## Films with (100) faces that contain phosphorus, minimum direct gap and ionisation energy

Below are the minimum direct gap and ionisation energy for 12 films with (100) faces that contain phosphorus. I computed every value with r2SCAN in VASP.

```
crystal         crystal structure    film  minimum direct gap (eV)  ionisation energy (eV)
BaZn2P2(100)               I4/mmm   7.9 Å                    0.637                     3.9
Al4GaP5(100)                 Imm2   5.8 Å                    0.871                     5.7
In3SbAsP(100)                Imm2   6.5 Å                    0.886                     4.9
Ba2Sr2P2O(100)             I4/mmm   9.6 Å                    0.937                     2.3
BeCdSn2P4(100)                I-4  11.3 Å                    1.106                     5.1
In3AsP2(100)                 Imm2   6.3 Å                    1.266                     5.3
Ga2In3P5(100)                  C2  18.0 Å                    1.528                     4.8
B3P2N(100)                   Imm2   6.0 Å                    1.591                     5.8
Ga3As2P(100)                I-4m2   4.0 Å                    1.889                     5.5
Al2InP3(100)                 Imm2   7.9 Å                    2.052                     5.9
AlGa4P5(100)                 Imm2   3.9 Å                    2.306                     5.9
Ga5P4N(100)                  Imm2   3.7 Å                    2.529                     6.0
```

Where the ionisation energy is higher, the minimum direct gap is usually larger too. The rule is not strict. Compare Al4GaP5(100) and Ga2In3P5(100). The ionisation energy of Al4GaP5(100) is higher (5.7 eV against 4.8 eV), and still its minimum direct gap is smaller (0.871 eV against 1.528 eV). The ionisation energy runs from 2.3 eV for Ba2Sr2P2O(100) up to 6.0 eV for Ga5P4N(100).